**Results for crystals that contain strontium: maximum atomic spin moment and formation energy**

Listed below are 13 crystals that contain strontium with their maximum atomic spin moment and formation energy. All values were computed with PBEsol using SIESTA 5.4.2.

| crystal | structure | max. spin moment of an atom (μB) | formation energy (eV/atom) |
|---|---|---|---|
| Sr2Mn2ZnPb3 | I4mm | 3.51 | 0.0728 |
| Sr2Mn2ZnSn3 | I4mm | 3.20 | -0.0638 |
| SrFeSnBi | I4/mmm | 2.52 | -0.1518 |
| Sr2Mn2ZnSb3 | I4mm | 3.26 | -0.2211 |
| SrCaMn2Bi4 | P4mm | 3.78 | -0.2607 |
| Sr2Mn2ZnAs3 | I4mm | 2.81 | -0.3345 |
| SrMnSi | P4/nmm | 2.07 | -0.3461 |
| SrNi2O6 | P-31m | 0.29 | -1.2428 |
| Sr2RuSnO6 | P4/mmm | 0.18 | -2.0758 |
| Sr2CdFeO4 | I4/mmm | 2.77 | -2.1385 |
| SrCaCr2O5 | Pmmm | 2.27 | -2.4701 |
| SrMnO3 | I4/mcm | 2.35 | -2.5911 |
| Sr2TiRuO6 | I4/m | 1.17 | -2.8211 |

Crystals with a higher formation energy tend to have a larger maximum atomic spin moment as well. The trend does not hold for SrNi2O6 against SrMnO3. Although SrNi2O6 has a higher formation energy, -1.2428 eV/atom compared with -2.5911 eV/atom, its maximum atomic spin moment of 0.29 μB is smaller than the 2.35 μB of SrMnO3. Another case concerns Sr2Mn2ZnSn3 and SrCaMn2Bi4. The formation energy is higher for Sr2Mn2ZnSn3 (-0.0638 eV/atom versus -0.2607 eV/atom), and yet the maximum atomic spin moment of Sr2Mn2ZnSn3 (3.20 μB) is smaller than that of SrCaMn2Bi4 (3.78 μB).